Computed density of states near the Fermi level and minimum optical phonon frequency for crystals of three elements

The following table gives the density of states near the Fermi level and minimum optical phonon frequency for 8 crystals of three elements. Every entry is the result of a PBE calculation performed with CP2K.

| crystal | DOS within 0.2 eV of the Fermi level (states/eV per atom) | min. optical phonon at Γ (cm⁻¹) |
|---|---|---|
| LaIn2Sn (P4/mmm) | 0.5 | 35.4 |
| Co2PtGe (Heusler) | 1.1 | 140.7 |
| Hf2NiRu (Heusler) | 0.8 | 116.6 |
| NiRuSi2 (P4/mmm) | 0.4 | 127.0 |
| TaNbN2 (Imm2) | 0.1 | 190.2 |
| Hf2AlCu (P4/mmm) | 0.6 | 79.0 |
| Al2CuRh (Heusler) | 0.4 | 126.7 |
| Al2AsN (Pmn2_1) | 0.1 | 91.8 |

For these crystals, minimum optical phonon frequency and density of states near the Fermi level seem to vary independently of one another.